## Crystals that contain chromium: calculated net spin moment per atom, volume per atom and band gap on the k-point mesh

The following table summarises calculated net spin moment per atom, volume per atom and band gap on the k-point mesh for 14 crystals that contain chromium, obtained with PBE+U in VASP 6.6.1. A gap below 0.1 eV counts as zero.

| crystal | net moment per atom (μB) | volume per atom (Å³) | gap on the k-point mesh (eV) |
|---|---|---|---|
| Li2Cr2TeO6 (C2/m) | 0.000 | 11.65 | 1.1 |
| CrSn9O20 (C2/m) | 0.067 | 12.35 | 0.7 |
| SrCrCuF6 (P-31c) | 0.333 | 15.20 | 0.6 |
| MnCr4O7 (Cc) | 0.000 | 11.30 | 1.1 |
| LiZnCrF6 (P-31c) | 0.333 | 11.17 | 3.9 |
| Mg2CrAsO6 (Cmcm) | 0.000 | 13.55 | 1.0 |
| Sr4ZrCr3O12 (Cmmm) | 0.310 | 12.45 | 0.0 |
| Li3Cr2AgO6 (C2/m) | 0.333 | 9.91 | 0.3 |
| RbCrCoF6 (C2/m) | 0.333 | 15.96 | 2.7 |
| Cr3Co4CuO12 (Im-3) | 0.350 | 9.33 | 0.0 |
| Cr2Co3O8 (Cmce) | 0.846 | 11.04 | 0.0 |
| Cr6WO12 (R-3) | 0.947 | 14.81 | 1.3 |
| LiCr3Fe2O8 (R3m) | 0.643 | 10.74 | 1.9 |
| BaCr2P4O14 (P-1) | 0.286 | 13.78 | 3.1 |

Comparing the net spin moment per atom with the volume per atom across the table reveals no clear trend.